Listed below are 15 point defects in crystals that contain gallium together with their maximum gap near the Fermi level and change in volume per atom. These quantities were computed with PBEsol, and the calculations were run in the unnamed code.

| crystal | crystal structure | defect | max. gap near the Fermi level (eV) | change in volume (%) |
|---|---|---|---|---|
| Zn3Ga2Se6 | R3 | B-doped, cell of 33 atoms | 0.971 | -2.499 |
| InGaZnO4 | R3m | Mn-doped, cell of 49 atoms | 1.285 | -1.169 |
| Al2GaB2N5 | R3m | Ge-doped, cell of 40 atoms | 2.709 | -0.094 |
| GaAs | wurtzite | Al-doped, cell of 48 atoms | 0.486 | 0.079 |
| AlGaInP3 | P3m1 | Cd-doped, +1% biaxial strain in the (0001) plane, cell of 24 atoms | 0.831 | 0.302 |
| Y6ScGaN8 | C2/m | 6.25% O | 0.350 | 0.328 |
| Al2GaInN4 | P-42m | Zn-doped, +1% biaxial strain in the (001) plane, cell of 32 atoms | 1.732 | 0.540 |
| Al7GaP8 | Pm | Ge-doped, cell of 32 atoms | 1.358 | 0.892 |
| Ga2InP3 | I-4m2 | Sn-doped, cell of 30 atoms | 1.053 | 0.896 |
| GaAl3N4 | Pm | Mg-doped, cell of 32 atoms | 3.342 | 1.381 |
| Ga5In2P7 | Imm2 | Pb-doped, cell of 28 atoms | 0.452 | 1.442 |
| AlGa4InP6 | R3 | Cd-doped, cell of 24 atoms | 1.032 | 1.466 |
| YScGaN3 | P3m1 | Ca-doped, cell of 24 atoms | 0.840 | 2.224 |
| Ga2CdS4 | I-4 | Br-doped, cell of 35 atoms | 2.010 | 2.936 |
| GaN | wurtzite | Eu-doped, cell of 36 atoms | 1.316 | 3.080 |

Of all the entries, Eu-doped GaN shows the largest change in volume per atom (3.080 %), while B-doped Zn3Ga2Se6 shows the smallest change in volume per atom (-2.499 %). The values given here reveal no systematic dependence of the maximum gap near the Fermi level on the change in volume per atom.